The following table gives surface energy, ionisation energy, mean nearest-neighbour distance and electron affinity for 11 films with (110) faces. These are calculated values, obtained with SIESTA 5.4.2 at the AM05 level.

| crystal | crystal structure | film | surface energy (J/m²) | ionisation energy (eV) | mean nearest-neighbour distance (Å) | electron affinity (eV) |
|---|---|---|---|---|---|---|
| NaBr(110) | rock salt | 12.6 Å | 0.267 | 5.7 | 2.93 | 1.87 |
| ZnSnSb2(110) | I-42d | 4.4 Å | 0.445 | 4.7 | 2.69 | 4.12 |
| BaO(110) | rock salt | 5.9 Å | 1.128 | 1.7 | 2.66 | 0.72 |
| GaAs(110) | zinc blende | 10.0 Å | 0.655 | 4.8 | 2.46 | 3.94 |
| ZnCl2(110) | I-42d | 8.3 Å | 0.252 | 7.5 | 2.23 | 3.65 |
| YSc2N3(110) | I4/mmm | 6.9 Å | 1.120 | 2.9 | 2.21 | 2.83 |
| ZrNF(110) | half-Heusler | 5.5 Å | 1.177 | 4.6 | 2.17 | 2.16 |
| Li2ClF(110) | P4/mmm | 21.2 Å | −0.224 | 7.3 | 2.15 | 0.80 |
| InN(110) | zinc blende | 8.9 Å | 1.360 | 5.2 | 2.14 | 4.60 |
| MgF2(110) | rutile | 9.8 Å | 0.693 | 8.4 | 1.98 | 2.68 |
| HfO2(110) | I4_1/amd | 5.7 Å | 1.543 | 6.6 | 1.95 | 2.51 |

No clear trend links surface energy with electron affinity across these crystals. BaO(110) and YSc2N3(110) are almost level on surface energy, at 1.128 J/m² and 1.120 J/m², yet the electron affinity is 0.72 eV for the one and 2.83 eV for the other.

Splitting the table, the 3 crystals that contain fluorine give a mean electron affinity of 1.88 eV and the others 3.03 eV. InN(110) shows the largest electron affinity in the table, at 4.60 eV, whilst BaO(110) shows the smallest, at 0.72 eV.